Calculated densities for crystals that contain iron

In this exercise we look at 9 crystals that contain iron. Their densities were calculated with SevenNet-0, using SevenNet 0.13.0, and are listed in the table. Mean atomic masses come straight from the formula, not from the calculations.

```
crystal             mean atomic mass (u)  density (g/cm³)
Fe3O4 (Fd-3m)                      33.08            4.901
Ti2FeS4 (C2/m)                     39.97            4.223
Fe2B (I4/mcm)                      40.83            7.517
FeSbO2F2 (C2/c)                    41.27            4.959
ScFe2CuS4 (P4/mmm)                 43.55            4.533
TiFe2BiO6 (R3)                     46.45            6.400
CrFeCoGe (F-43m)                   59.85            8.534
YFe3 (R-3m)                        64.11            6.951
SrFe2Bi2 (I4/mmm)                 123.45            8.518
```

A higher mean atomic mass mostly goes with a higher density in this table. The tendency does not hold for ScFe2CuS4 and Fe2B: ScFe2CuS4 has the higher mean atomic mass, 43.55 u against 40.83 u, but a lower density, 4.533 g/cm³ against 7.517 g/cm³. For ScFe2CuS4, the mean atomic mass is higher than for Fe2B, yet the density is lower. This comes from the room each atom takes up, 15.95 Å³ against 9.02 Å³. With density equal to mean atomic mass over volume per atom, the volume wins.